The mean nearest-neighbour distance, formation energy and density of crystals of space group C2 that contain carbon

Here we compare 7 crystals of space group C2 that contain carbon. For each, the table gives the mean nearest-neighbour distance, formation energy and density. These were calculated with HSE06, using the unnamed code.

| crystal | mean nearest-neighbour distance (Å) | formation energy (eV/atom) | density (g/cm³) |
|---|---|---|---|
| Pd5PtC2 | 2.0402 | 0.087 | 11.9 |
| Ni3Pd3C2 | 1.9220 | 0.135 | 9.5 |
| AuPd5C2 | 2.0509 | 0.197 | 11.6 |
| CoPd5C2 | 1.9484 | 0.221 | 10.3 |
| Ni5PdC2 | 1.8754 | 0.137 | 8.7 |
| Hf6Ta2Si2GeC | 2.6257 | -0.527 | 12.7 |
| NiPd5C2 | 1.9715 | 0.103 | 10.2 |

Crystals with a higher density mostly have a larger mean nearest-neighbour distance as well. This is a tendency, not a strict rule. An exception appears with Pd5PtC2 and AuPd5C2. Of the two, Pd5PtC2 has the higher density: 11.9 g/cm³ versus 11.6 g/cm³. Its mean nearest-neighbour distance, however, is smaller: 2.0402 Å versus 2.0509 Å.

Split the table into two groups. The 3 crystals that contain nickel average 9.5 g/cm³ in density. The rest average 11.6 g/cm³. The highest density in the table is that of Hf6Ta2Si2GeC. The lowest is that of Ni5PdC2.